Single layers, with calculated mean nearest-neighbour distance and minimum direct gap

Listed below are 7 single layers. For each, the mean nearest-neighbour distance and minimum direct gap were calculated with PBE+D3(BJ), using GPAW.

| crystal | mean nearest-neighbour distance (Å) | minimum direct gap (eV) |
|---|---|---|
| CuCl | 2.17 | 2.564 |
| SbBrO | 2.55 | 2.763 |
| PtTeSe | 2.59 | 1.269 |
| Mo3TeSe4S | 2.51 | 1.511 |
| LaBiS2O | 2.51 | 0.856 |
| ZrHfS6 | 2.34 | 1.126 |
| NbBiSe2S2 | 2.52 | 0.344 |

Among these crystals, the mean nearest-neighbour distance is largest for PtTeSe (2.59 Å). It is smallest for CuCl (2.17 Å). The mean nearest-neighbour distance varies without a clear pattern when the crystals are compared by minimum direct gap.